# Data on point defects in crystals that contain nitrogen: change in volume per atom and distance to the site's neighbours

The change in volume per atom and distance to the site's neighbours of the 10 point defects in crystals that contain nitrogen in the following table are calculated values, obtained with PET-OMAD-S as implemented in UPET 0.3.1.

| crystal | crystal structure | defect | change in volume (%) | mean distance to neighbours (Å) |
|---|---|---|---|---|
| YScInN3 | P3m1 | Ba-doped, cell of 36 atoms | 2.64 | 2.571 |
| HfTi3N4 | Pmmm | 25% P | 15.76 | 2.380 |
| Hf2Ti2CN3 | P4/mmm | Si-doped, cell of 32 atoms | 3.50 | 2.375 |
| HfN | rock salt | 6.25% Sn | 1.31 | 2.280 |
| HfWN2 | P-6m2 | 12.5% O | 0.44 | 2.257 |
| HfTiN2 | C2/m | 12.5% W | -0.92 | 2.189 |
| Ti5C2N3 | C2/m | 4.76% B | 0.52 | 2.151 |
| HfTi4N5 | R-3m | 20% C | 1.28 | 2.122 |
| Nb4Al2CN | P-3m1 | Ti-doped, cell of 32 atoms | -0.40 | 2.107 |
| B3AsN2 | P3m1 | S-doped, cell of 24 atoms | -1.85 | 1.900 |

The change in volume per atom and the distance to the site's neighbours tend to rise together: where the change in volume per atom is larger, the distance to the site's neighbours is mostly larger too. HfTi4N5 with 20% C and HfWN2 with 12.5% O go against this: HfTi4N5 with 20% C has the larger change in volume per atom of the two (1.28 % against 0.44 %), yet its distance to the site's neighbours is smaller (2.122 Å against 2.257 Å). Among the entries, HfTi3N4 with 25% P has the largest change in volume per atom at 15.76 %, while S-doped B3AsN2 has the smallest, at -1.85 %.